### Table of Poisson's ratio, bulk modulus, Debye temperature and Young's modulus for crystals of space group Pmmm

The Poisson's ratio, bulk modulus, Debye temperature and Young's modulus of 14 crystals of space group Pmmm were calculated with SevenNet-l3i5, using SevenNet, and are given in the table.

| crystal | Poisson's ratio | bulk modulus (GPa) | elastic Debye temperature (K) | Young's modulus (GPa) |
|---|---|---|---|---|
| ScZrVMn | 0.398 | 107.39 | 263 | 66 |
| MnFeNiPd | 0.327 | 118.05 | 323 | 122 |
| InCuAgPt | 0.400 | 126.04 | 198 | 76 |
| TiTaAl2 | 0.394 | 135.38 | 276 | 86 |
| GaCuAgPt | 0.402 | 143.91 | 216 | 85 |
| AlCuAgPt | 0.380 | 153.12 | 260 | 110 |
| Co2AgIr | 0.304 | 163.93 | 336 | 193 |
| Pd2Pt2SiGe | 0.419 | 164.16 | 205 | 80 |
| MnFe2Pd5Pt4 | 0.316 | 183.81 | 321 | 203 |
| FeNi2Pt | 0.358 | 195.72 | 323 | 167 |
| FeCoNiPt | 0.325 | 202.53 | 367 | 213 |
| Fe2CoNi | 0.359 | 220.43 | 427 | 187 |
| Hf2SiSnO8 | 0.311 | 224.20 | 528 | 254 |
| Zr3NbO8 | 0.356 | 257.47 | 550 | 223 |

The highest Debye temperature belongs to Zr3NbO8 (550 K), the lowest Debye temperature to InCuAgPt (198 K). On the whole, Debye temperature follows Young's modulus: the higher the Young's modulus, the higher the Debye temperature, with exceptions. Compare GaCuAgPt and ScZrVMn. GaCuAgPt has a higher Young's modulus (85 GPa vs 66 GPa), but its Debye temperature is lower: 216 K vs 263 K. Series with one element going down its group: AlCuAgPt 260 K, GaCuAgPt 216 K, InCuAgPt 198 K. Debye temperature falls at each step. Mean Debye temperature: 225 K for the 3 crystals that contain copper, 356 K for the others.

These calculations do not show whether all of these crystals can be made. Some exist only on paper.